# Table of maximum zone-centre phonon frequency without LO shift and Debye temperature for crystals of space group R3m that contain carbon

For this part of the report, 10 crystals of space group R3m that contain carbon were calculated with PET-MAD-S 1.6 in UPET, and their maximum zone-centre phonon frequency without LO shift and Debye temperature are given in the table. The column with the mean atomic mass was added from the formulas and was not an output of the calculations.

\begin{tabular}{lrrr}
\hline
crystal & max. phonon at Γ, no LO shift (cm⁻¹) & elastic Debye temperature (K) & mean atomic mass (u) \\
\hline
Si4PbC5 & 890.37 & 705.9 & 37.96 \\
VSiC2 & 772.22 & 765.2 & 25.76 \\
Hf2Si3C5 & 883.76 & 480.9 & 50.13 \\
TiWPC & 629.15 & 500.1 & 68.67 \\
MoSiC2 & 764.03 & 662.3 & 37.01 \\
TaSiC2 & 785.38 & 529.9 & 58.26 \\
TaMoSiC & 644.87 & 424.6 & 79.25 \\
HfTa2NbC4 & 655.28 & 518.2 & 85.17 \\
VGaC2 & 783.74 & 527.9 & 36.17 \\
ZrTa4W3C8 & 670.87 & 484.5 & 91.41 \\
\hline
\end{tabular}

I found that a higher mean atomic mass usually went together with a lower Debye temperature. The trend was broken by HfTa2NbC4 and Hf2Si3C5: although the mean atomic mass of HfTa2NbC4 (85.17 u) was higher than that of Hf2Si3C5 (50.13 u), its Debye temperature (518.2 K) was higher than that of Hf2Si3C5 (480.9 K).